**Calculated density of states near the Fermi level and mean nearest-neighbour distance for crystals that contain lithium**

This table lists the density of states near the Fermi level and mean nearest-neighbour distance of 9 crystals that contain lithium, calculated with PBE in GPAW. Mean atomic masses are derived from the formulas and do not depend on the calculations.

| crystal | DOS within 0.2 eV of the Fermi level (states/eV per atom) | mean atomic mass (u) | mean nearest-neighbour distance (Å) |
|---|---|---|---|
| LiGa2AgSi2 (P-3m1) | 0.2 | 51.7 | 2.5951 |
| LiMg2Pd (Heusler) | 0.4 | 40.5 | 2.8101 |
| Li2Pd (P6/mmm) | 0.2 | 40.1 | 2.5441 |
| LiAuSn (P6_3/mmc) | 0.3 | 107.5 | 2.8497 |
| CaLi4HgSn2 (R-3m) | 0.4 | 63.2 | 2.8439 |
| LiMnS2 (R-3m) | 0.4 | 31.5 | 2.4966 |
| LiCuAg (Imma) | 0.3 | 59.5 | 2.6858 |
| LiTiO2 (I4_1/amd) | 0.3 | 21.7 | 2.0417 |
| LiCdSn (P6_3/mmc) | 0.4 | 79.4 | 2.9828 |

As a tendency, the mean nearest-neighbour distance is larger for crystals whose mean atomic mass is higher. LiGa2AgSi2 and LiMg2Pd run against the tendency: with a mean atomic mass of 51.7 u against 40.5 u, LiGa2AgSi2 has the higher mean atomic mass, whereas its mean nearest-neighbour distance, 2.5951 Å against 2.8101 Å, is smaller. Within the table, the mean nearest-neighbour distance is largest for LiCdSn, at 2.9828 Å, and smallest for LiTiO2, at 2.0417 Å.